**Calculated maximum atomic spin moment, density of states near the Fermi level and degree of spin polarisation near the Fermi level of crystals of three elements**

Calculated values of maximum atomic spin moment, density of states near the Fermi level and degree of spin polarisation near the Fermi level are reported here for 10 crystals of three elements. They were obtained with GPAW at the MS2 level. The crystal structures had previously been relaxed with PBEsol. Unlike the other columns, the mean atomic mass is obtained from the formula alone and not from the calculations.

| crystal | structure | mean atomic mass (u) | max. spin moment of an atom (μB) | DOS within 0.2 eV of the Fermi level (states/eV per atom) | degree of spin polarisation (%) |
|---|---|---|---|---|---|
| SrRuO3 | cubic perovskite | 47.3 | 1.36 | 0.24 | 73 |
| CeAuSn | P6_3mc | 151.9 | 0.77 | 1.95 | 95 |
| CeIr3B2 | P6/mmm | 123.1 | 0.40 | 0.67 | 47 |
| GaCo2Re | Heusler | 93.4 | 1.40 | 0.40 | 61 |
| Fe2CoNi | P-6m2 | 57.3 | 2.52 | 0.95 | 67 |
| ZrFeF6 | Fm-3m | 32.6 | 3.65 | 0.79 | 100 |
| CaCo2As2 | I4/mmm | 61.6 | 0.68 | 0.48 | 24 |
| HfVSe4 | Cmmm | 90.9 | 1.53 | 0.36 | 68 |
| K2MoCl6 | Fm-3m | 43.0 | 1.65 | 0.58 | 100 |
| CoNiCu2 | P4mm | 61.2 | 1.75 | 0.57 | 45 |

On the whole, the mean atomic mass tends to be lower where the maximum atomic spin moment is larger. GaCo2Re and CaCo2As2 provide a counterexample. The maximum atomic spin moment of GaCo2Re is larger (1.40 μB against 0.68 μB), but the mean atomic mass of GaCo2Re is higher (93.4 u against 61.6 u). The maximum atomic spin moment ranges from 0.40 μB for CeIr3B2 to 3.65 μB for ZrFeF6.